# Films that contain tellurium: ionisation energy, electron affinity and band gap

The table lists the ionisation energy, electron affinity and band gap of 9 films that contain tellurium, calculated with HSE06 in the unnamed plane-wave code. The geometries come from an earlier relaxation with r2SCAN.

| crystal | crystal structure | film | ionisation energy (eV) | electron affinity (eV) | band gap (eV) |
|---|---|---|---|---|---|
| La2SbTe3(100) | P4/nmm | 8.8 Å | 4.9 | 4.3 | 0.63 |
| BaMo3Te3(0001) | P6_3/m | 4.6 Å | 5.0 | 3.4 | 1.61 |
| Cu2SnTe3(100) | Imm2 | 4.3 Å | 5.1 | 4.1 | 1.02 |
| Cu2SiTe3(100) | Imm2 | 4.2 Å | 5.2 | 3.7 | 1.51 |
| ZnHg2Te3(010) | Imm2 | 6.7 Å | 5.4 | 3.7 | 1.74 |
| Hg3TeS2(11-20) | P3m1 | 6.6 Å | 5.8 | 4.3 | 1.55 |
| Zn5Te4Se(11-20) | R3m | 8.5 Å | 5.8 | 3.1 | 2.67 |
| MgZn2Cd2Te5(11-20) | R3m | 6.7 Å | 5.8 | 3.3 | 2.51 |
| ZnHg2TeS2(100) | Imm2 | 8.6 Å | 6.1 | 4.0 | 2.03 |

Zn5Te4Se(11-20) shows the largest band gap, 2.67 eV. At the other end, La2SbTe3(100) has the smallest band gap, 0.63 eV. In most cases, the crystals with the larger band gap have the smaller electron affinity. The tendency does not hold for ZnHg2TeS2(100) and BaMo3Te3(0001). Although ZnHg2TeS2(100) has a larger band gap, 2.03 eV compared with 1.61 eV, its electron affinity of 4.0 eV is larger than the 3.4 eV of BaMo3Te3(0001). Separating the 4 crystals that contain zinc from the rest gives mean band gap values of 2.24 eV and 1.26 eV, respectively.